### Calculated electronic permittivity and effective electron mass: crystals of space group P4mm that contain oxygen

This table gives calculated values of the electronic permittivity and effective electron mass for 11 crystals of space group P4mm that contain oxygen. All values come from PBEsol calculations run in VASP.

```json
[
  {"crystal": "WSO6", "electronic relative permittivity": 5.365, "electron mass (mₑ)": 1.928},
  {"crystal": "CaTiO3", "electronic relative permittivity": 5.541, "electron mass (mₑ)": 0.631},
  {"crystal": "Ba2HfTiO6", "electronic relative permittivity": 5.267, "electron mass (mₑ)": 0.628},
  {"crystal": "SrZrO3", "electronic relative permittivity": 4.561, "electron mass (mₑ)": 0.578},
  {"crystal": "BaSrTi2O6", "electronic relative permittivity": 6.332, "electron mass (mₑ)": 0.571},
  {"crystal": "CaTaNO2", "electronic relative permittivity": 5.516, "electron mass (mₑ)": 0.519},
  {"crystal": "Ba2TiSnO6", "electronic relative permittivity": 5.133, "electron mass (mₑ)": 0.510},
  {"crystal": "Mg2ZrTiO6", "electronic relative permittivity": 4.013, "electron mass (mₑ)": 0.492},
  {"crystal": "MgHfO3", "electronic relative permittivity": 3.917, "electron mass (mₑ)": 0.392},
  {"crystal": "KNbO3", "electronic relative permittivity": 5.803, "electron mass (mₑ)": 0.391},
  {"crystal": "PbZrO3", "electronic relative permittivity": 6.202, "electron mass (mₑ)": 0.328}
]
```

No clear connection between the effective electron mass and the electronic permittivity can be seen in this table. With 1.928 mₑ, the effective electron mass of WSO6 is the largest in this table. The effective electron mass of PbZrO3, 0.328 mₑ, is the smallest.

Keep in mind that these results do not show whether every crystal here can actually be made, and some are known only from calculations.